### Elastic constant C12 and lattice parameter c for a set of crystals of space group P-4m2 that contain sulfur

Listed below are the elastic constant C12 and lattice parameter c of 6 crystals of space group P-4m2 that contain sulfur, as calculated with PET-MAD-S 1.6+D3(BJ) in UPET 0.3.1.

| crystal | C12 (GPa) | c (Å) |
|---|---|---|
| Hg2SeS | 34.81 | 6.0317 |
| Zn2SeS | 32.41 | 5.5012 |
| MgHgS2 | 39.81 | 5.6720 |
| Cd2SeS | 37.32 | 5.9683 |
| Mg2SeS | 28.54 | 5.7706 |
| ZnHgS2 | 38.41 | 5.7354 |

The highest elastic constant C12 in the table belongs to MgHgS2, at 39.81 GPa, and the lowest to Mg2SeS, at 28.54 GPa. Between elastic constant C12 and lattice parameter c there is no evident trend across the listed crystals. A mean elastic constant C12 of 37.68 GPa is found for the 3 crystals that contain mercury, and one of 32.76 GPa for all others.